Crystals that contain nitrogen, with longitudinal speed of sound, Poisson's ratio and bulk modulus

Here are 12 crystals that contain nitrogen. The longitudinal speed of sound, Poisson's ratio and bulk modulus in each row come from PW91 calculations run in SIESTA.

```
crystal	longitudinal speed of sound (km/s)	Poisson's ratio	bulk modulus (GPa)
YGaN2 (P-4m2)	5.77	0.36	122.4
MgHg2N2 (P-3m1)	3.83	0.34	102.1
MgZn2N2 (P-3m1)	6.16	0.30	127.7
MgSnN2 (R3m)	6.08	0.29	108.1
Al3As2N (I-4m2)	6.41	0.27	87.3
LaN (rock salt)	5.69	0.26	122.6
ScInN2 (R-3m)	7.09	0.26	177.9
WN (NiAs type)	6.55	0.25	379.2
GaAlN2 (P3m1)	8.40	0.25	178.4
Sc2InN3 (I4/mmm)	7.88	0.23	184.1
TiN (rock salt)	9.97	0.22	278.0
YSc2N3 (I4/mmm)	8.57	0.19	174.0
```

Crystals with a higher Poisson's ratio mostly have a lower bulk modulus. YSc2N3 and WN are one counterexample. The Poisson's ratio of WN (0.25) is higher than that of YSc2N3 (0.19), but the bulk modulus of WN (379.2 GPa) is higher than that of YSc2N3 (174.0 GPa). A further exception is YGaN2 compared with Al3As2N. By Poisson's ratio, YGaN2 comes out ahead with 0.36 against 0.27. Its bulk modulus is nonetheless higher, 122.4 GPa against 87.3 GPa. The bulk modulus ranges from 87.3 GPa for Al3As2N up to 379.2 GPa for WN.